Listed below are 18 sheets that contain germanium together with their band gap, layer spacing and mean nearest-neighbour distance. These quantities were computed at the rVV10 level, and the unnamed code was used for all calculations.

```
crystal                         form  band gap (eV)  layer spacing (Å)  mean nearest-neighbour distance (Å)
GeBi2Te3Se      parallel, Se over Te          0.000              15.04                                3.016
GeSnBi4Te8                  2 layers          0.552              14.08                                3.101
Ge2Sb4Te7Se                 2 layers          0.000              14.05                                2.997
GaGeSbTe4    turned 180°, Te over Sb          0.000              14.02                                2.911
GeSb2Te3Se                  2 layers          0.000              13.91                                2.971
GeSb2Te2Se2                 2 layers          0.000              13.68                                2.913
GeSb2Te2S2                  2 layers          0.000              13.45                                2.837
CdGeSe3                     2 layers          0.000               8.83                                2.716
GeBiTe3                     4 layers          0.193               7.17                                2.729
GeSbTe3                     2 layers          0.297               7.11                                2.713
Ge2Te3                      4 layers          0.000               7.04                                2.678
Ge3SnI8                     3 layers          1.738               6.96                                3.082
Cr2SiGeTe6                  2 layers          0.431               6.93                                2.595
GeSe                        2 layers          1.073               5.66                                2.593
GeSnS2                      3 layers          0.794               5.55                                2.534
GeSnSeS                     2 layers          0.835               5.51                                2.581
Ge2SeS                      3 layers          1.097               5.50                                2.514
MgGeSn2O4                   2 layers          1.463               4.77                                2.063
```

- A similar layer spacing does not imply a similar band gap, as shown by Ge2Te3 (7.04 Å, 0.000 eV) and Ge3SnI8 (6.96 Å, 1.738 eV).
- In most cases, the band gap is smaller where the layer spacing is larger.
- A deviation is observed for GeSnBi4Te8 compared with Ge2Te3. Its layer spacing is larger (14.08 Å against 7.04 Å), but its band gap (0.552 eV) is larger than that of Ge2Te3 (0.000 eV).
- Another deviation is observed for Ge3SnI8, whose layer spacing is larger than that of GeSnSeS (6.96 Å versus 5.51 Å). Nevertheless, the band gap obtained for Ge3SnI8, 1.738 eV, is larger than the 0.835 eV found for GeSnSeS.
- The 11 crystals that contain tellurium have a mean band gap of 0.134 eV, compared with 1.000 eV for the others.